Below are 9 crystals that contain nickel with their volume per atom, formation energy and density. We computed them with PBE, using VASP 6.6.1. Mean atomic masses come from the formulas, not from the calculations.

```
crystal	structure	volume per atom (Å³)	formation energy (eV/atom)	density (g/cm³)	mean atomic mass (u)
Co3NiSi8	Pmmm	12.895	-0.46	4.938	38.3
Ti2ZnNiO6	R3	10.448	-2.25	5.019	31.6
CoNi2Si3Ge3	Imm2	14.353	-0.25	6.150	53.2
Ni3MoSi2Ge2	Pm	13.794	-0.24	7.124	59.2
Ni4Te3Se	P-3m1	17.835	-0.19	8.107	87.1
NiPdGe2	Pmm2	14.860	-0.27	8.671	77.6
Ni2CuSn	Amm2	13.464	-0.12	9.239	74.9
CdNi2Ag2Ge	P-6m2	15.483	0.06	9.262	86.4
Co2NiPt	P4/mmm	12.220	-0.07	12.625	92.9
```

Where the formation energy is higher, the density is usually higher too. Compare Ni3MoSi2Ge2 and NiPdGe2. Ni3MoSi2Ge2 has a higher formation energy (-0.24 eV/atom, against -0.27 eV/atom for NiPdGe2), but a lower density (7.124 g/cm³, against 8.671 g/cm³). In formation energy, Ti2ZnNiO6 sits at the bottom with -2.25 eV/atom. CdNi2Ag2Ge sits at the top with 0.06 eV/atom. Some of these crystals exist only on paper. The calculations do not show whether they can all be made.